The table lists the gap between filled and empty levels and distance to the site's neighbours of 6 palladium-doped crystals, calculated with r2SCAN+D3(BJ)-ATM in the unnamed code.

\begin{tabular}{lrrrr}
\hline
crystal & crystal structure & defect & gap between filled and empty levels (eV) & mean distance to neighbours (Å) \\
\hline
ZnS & zinc blende & Pd-doped, cell of 32 atoms & 0.0 & 2.3921 \\
MgCu2GeTe4 & I-42m & Pd-doped, cell of 32 atoms & 0.0 & 2.6184 \\
InCuSe2 & I-42d & Pd-doped, cell of 32 atoms & 0.0 & 2.4779 \\
SrTiO3 & I4/mcm & Pd-doped, cell of 40 atoms & 1.5 & 1.9783 \\
K2PtCl4 & P4/mmm & Pd-doped, cell of 28 atoms & 1.7 & 2.3178 \\
TiO2 & I4\_1/amd & Pd-doped, cell of 30 atoms & 2.0 & 1.9787 \\
\hline
\end{tabular}

The distance to the site's neighbours ranges from 1.9783 Å for Pd-doped SrTiO3 to 2.6184 Å for Pd-doped MgCu2GeTe4. A larger gap between filled and empty levels mostly goes with a smaller distance to the site's neighbours. Pd-doped K2PtCl4 and Pd-doped SrTiO3 do not follow this: Pd-doped K2PtCl4 has the larger gap between filled and empty levels (1.7 eV against 1.5 eV), but its distance to the site's neighbours is larger (2.3178 Å against 1.9783 Å).